The table below lists elastic constant C11, mean nearest-neighbour distance and elastic constant C12 for 12 crystals that contain tin. All values were calculated with SevenNet-l3i5 in SevenNet.

| crystal | structure | C11 (GPa) | mean nearest-neighbour distance (Å) | C12 (GPa) |
|---|---|---|---|---|
| Li4In2SnPb | R-3m | 42.8 | 2.953 | 23.7 |
| Ge4Sn5Pb | R3m | 55.9 | 2.690 | 35.1 |
| La3SnO | Pm-3m | 86.4 | 2.744 | 49.0 |
| Si5Ge6Sn | P3m1 | 112.7 | 2.446 | 49.8 |
| Ba2TaSnO6 | P4/mmm | 251.6 | 2.241 | 53.4 |
| Sn2SeS | P4/mmm | 82.8 | 2.975 | 58.2 |
| InAg9SnSb | P4mm | 93.0 | 3.002 | 68.8 |
| InCuPtSn | F-43m | 87.8 | 2.882 | 116.8 |
| MgZnSn2O6 | R3 | 264.6 | 2.061 | 122.8 |
| PtSi5SnC5 | P3m1 | 283.3 | 1.940 | 128.2 |
| MgAl4SnO8 | F-43m | 219.3 | 1.987 | 139.4 |
| Si7SnC8 | P3m1 | 374.1 | 1.908 | 151.0 |

The mean nearest-neighbour distance is largest for InAg9SnSb (3.002 Å) and smallest for Si7SnC8 (1.908 Å). Crystals with a larger mean nearest-neighbour distance tend to have a lower elastic constant C11. InAg9SnSb and Ge4Sn5Pb go against this trend: InAg9SnSb has the larger mean nearest-neighbour distance of the two (3.002 Å against 2.690 Å), yet its elastic constant C11 is higher (93.0 GPa against 55.9 GPa).